## Crystals of space group I-42m: minimum direct gaps

For 10 crystals of space group I-42m, the table gives minimum direct gaps. The values come from PBE calculations run in CP2K. Geometries come from a prior relaxation with PBEsol. The mean atomic mass follows directly from each formula and is not a result of the calculations.

| crystal | mean atomic mass (u) | minimum direct gap (eV) |
|---|---|---|
| CaLi2GeO4 | 23.82 | 4.523 |
| NaLaTi2O6 | 35.36 | 2.089 |
| KScZr2O6 | 36.25 | 3.210 |
| TiAl2PbO6 | 40.50 | 1.392 |
| Zr3HfO8 | 48.35 | 4.255 |
| LaAl2BiO6 | 49.78 | 2.494 |
| Ba6SiSnO10 | 62.82 | 1.888 |
| SrSn2PbO6 | 62.82 | 1.923 |
| La2ZrPbO6 | 67.22 | 1.254 |
| ZrPbBi2O6 | 81.24 | 0.391 |

- Crystals with a higher mean atomic mass mostly have a smaller minimum direct gap.
- The trend does not hold for Zr3HfO8 and NaLaTi2O6. Although the mean atomic mass of Zr3HfO8 is higher (48.35 u versus 35.36 u), its minimum direct gap is larger (4.255 eV versus 2.089 eV).
- The 4 crystals that contain lead have a mean minimum direct gap of 1.240 eV, the others one of 3.076 eV.
- CaLi2GeO4 and ZrPbBi2O6 mark the two ends of the range in minimum direct gap, with 4.523 eV and 0.391 eV.